### Table of mean nearest-neighbour distance and minimum direct gap: crystals of three elements

We calculated mean nearest-neighbour distance and minimum direct gap for 7 crystals of three elements with PBEsol, running VASP 6.6.1. The values follow.

```
crystal,structure,mean nearest-neighbour distance (Å),minimum direct gap (eV)
Ga5InAs6,Cm,2.461,0.18
HfSi2Ge3,P3m1,2.443,0.33
ZrHf3O8,P4/mmm,2.176,3.50
ScIn5N6,Cm,2.135,0.43
MgZrO3,I4/mcm,2.107,2.00
SiTeO4,Cmmm,1.866,0.83
HfSiO4,P4/nbm,1.756,4.05
```

Broadly, minimum direct gap falls as mean nearest-neighbour distance rises. An exception is ZrHf3O8. Its mean nearest-neighbour distance, 2.176 Å, is larger than that of SiTeO4, 1.866 Å, but its minimum direct gap, 3.50 eV, is larger than the 0.83 eV of SiTeO4. Mean minimum direct gap: 2.59 eV for the 4 crystals that contain oxygen, 0.31 eV for the others.